**Calculated volume per atom, transverse speed of sound, minimum optical phonon frequency and formation energy for crystals of space group Pmn2_1**

The table below lists volume per atom, transverse speed of sound, minimum optical phonon frequency and formation energy for 17 crystals of space group Pmn2_1, calculated with PET-OMat-S in UPET.

\begin{tabular}{lrrrr}
\hline
crystal & volume per atom (Å³) & transverse speed of sound (km/s) & min. optical phonon at Γ (cm⁻¹) & formation energy (eV/atom) \\
\hline
ZrTaIr2Si2 & 15.5 & 2.8 & 87.77 & -0.9648 \\
PtIrSi2 & 14.9 & 2.8 & 59.37 & -0.7263 \\
ZrPtSi2 & 15.9 & 2.5 & 84.86 & -0.7094 \\
ZrPdSi2 & 15.9 & 2.8 & 95.71 & -0.6334 \\
ZrNiSi2 & 14.5 & 3.3 & 105.36 & -0.6252 \\
CoPtSi2 & 13.6 & 2.9 & 83.29 & -0.5884 \\
TiMoSi2 & 14.5 & 4.0 & 165.96 & -0.5289 \\
CoNiSiGe & 12.7 & 3.1 & 124.68 & -0.3695 \\
TaNiSi2 & 13.4 & 2.4 & 91.04 & -0.3323 \\
InNiPdSb & 18.7 & 1.8 & 52.62 & -0.2944 \\
CoPdGe2 & 14.9 & 2.4 & 86.60 & -0.2846 \\
FeTeS & 17.4 & 3.3 & 110.29 & -0.2738 \\
RuSbAs & 19.5 & 3.0 & 94.99 & -0.2633 \\
NiRuGe2 & 14.5 & 2.8 & 95.78 & -0.2625 \\
FeMoAs2 & 15.5 & 2.9 & 83.37 & -0.1543 \\
InNi2Bi & 17.7 & 1.7 & 67.31 & -0.0020 \\
NiCuAgSn & 15.3 & 1.5 & 31.91 & -0.0001 \\
\hline
\end{tabular}

Crystals with a higher transverse speed of sound mostly have a higher minimum optical phonon frequency as well. CoPtSi2 and TaNiSi2 run against this tendency. CoPtSi2 has the higher transverse speed of sound, 2.9 km/s against 2.4 km/s, yet its minimum optical phonon frequency is lower: 83.29 cm⁻¹ against 91.04 cm⁻¹.

These calculations do not show whether all of these crystals can be made. Some exist only on paper.